# Point defects in crystals that contain oxygen: calculated maximum atomic spin moment and gap between filled and empty levels

Below are the calculated maximum atomic spin moment and gap between filled and empty levels of 7 point defects in crystals that contain oxygen. All values come from LDA+U calculations in GPAW 26.7.0. Before these calculations, all structures had been relaxed with r2SCAN.

```
crystal,crystal structure,defect,max. spin moment of an atom (μB),gap between filled and empty levels (eV)
Mn3WO6,R-3,"Ta-doped, cell of 40 atoms",4.433,0.000
Li3PO4,Pmn2_1,8.33% Mn,4.031,0.000
AlFeBi2O6,R3,"Pb-doped, cell of 40 atoms",4.098,0.000
Ni2SiO4,spinel,12.5% C,1.764,0.184
MnSe2O6,P2_1/c,25% Sb,2.970,0.421
Zn2Co3O8,P6_3mc,"Mg-doped, cell of 26 atoms",0.756,0.627
CrGaO3,R3c,"Ga-on-Cr antisite, cell of 40 atoms",2.850,3.318
```

As a tendency, the maximum atomic spin moment is smaller for the crystals with a larger gap between filled and empty levels. MnSe2O6 with 25% Sb and Ni2SiO4 with 12.5% C run against this tendency. The gap between filled and empty levels is 0.421 eV for MnSe2O6 with 25% Sb and 0.184 eV for Ni2SiO4 with 12.5% C, but the maximum atomic spin moment of MnSe2O6 with 25% Sb, 2.970 μB, is larger than that of Ni2SiO4 with 12.5% C, 1.764 μB.